# Table of bulk modulus, minimum direct gap and maximum zone-centre phonon frequency without LO shift for crystals that contain oxygen

This table covers 7 crystals that contain oxygen. For each it gives bulk modulus, minimum direct gap and maximum zone-centre phonon frequency without LO shift, as calculated with PBE using VASP.

```
crystal       structure  bulk modulus (GPa)  minimum direct gap (eV)  max. phonon at Γ, no LO shift (cm⁻¹)
ZrHf3O8            Immm              208.82                    3.722                                 770.0
VAlO4              Cmmm              201.61                    0.215                                 790.0
ScGaIn2O6         P-6m2              158.21                    1.807                                 620.8
Mg3GeO4            Cmmm              138.60                    2.265                                 535.1
LaY2ScO6             R3              134.11                    4.396                                 569.1
MgCdSn2O6            R3              132.04                    1.699                                 589.0
Na2O       antifluorite               45.39                    1.883                                 268.1
```

Of these crystals, ZrHf3O8 has the highest bulk modulus, at 208.82 GPa. Na2O has the lowest bulk modulus, at 45.39 GPa. The bulk modulus and the maximum zone-centre phonon frequency without LO shift tend to go together. A higher bulk modulus usually comes with a higher maximum zone-centre phonon frequency without LO shift. Compare Mg3GeO4 and MgCdSn2O6. The bulk modulus is higher for Mg3GeO4 (138.60 GPa) than for MgCdSn2O6 (132.04 GPa). The maximum zone-centre phonon frequency without LO shift is lower for Mg3GeO4 (535.1 cm⁻¹) than for MgCdSn2O6 (589.0 cm⁻¹).